**Results for crystals of space group I4/mcm: mean nearest-neighbour distance and density**

Unnamed-code calculations at the PBEsol level provide the mean nearest-neighbour distance and density listed here for 8 crystals of space group I4/mcm. The column for mean atomic mass is derived from the formula alone.

| crystal | mean atomic mass (u) | mean nearest-neighbour distance (Å) | density (g/cm³) |
|---|---|---|---|
| Hf2Co | 138.6 | 2.6573 | 13.28 |
| Hf2Ni | 138.6 | 2.6566 | 13.33 |
| Ta2C | 124.6 | 2.3889 | 16.29 |
| Zr2Ni | 80.4 | 2.6751 | 7.55 |
| GaSe | 74.3 | 2.5981 | 5.55 |
| V2Co | 53.6 | 2.3871 | 7.29 |
| Ti2Ni | 51.5 | 2.5057 | 5.95 |
| MgHfO3 | 50.2 | 2.0963 | 6.85 |

Mean nearest-neighbour distance ranges from 2.0963 Å for MgHfO3 to 2.6751 Å for Zr2Ni. As a rule, a higher mean atomic mass goes with a larger mean nearest-neighbour distance in this table, though not in every case. Compared with Zr2Ni, Hf2Ni has the higher mean atomic mass (138.6 u against 80.4 u), yet its mean nearest-neighbour distance, at 2.6566 Å against 2.6751 Å, is smaller. Down the group, with all else equal, the mean nearest-neighbour distance shows no steady trend: Ti2Ni 2.5057 Å, Zr2Ni 2.6751 Å, Hf2Ni 2.6566 Å.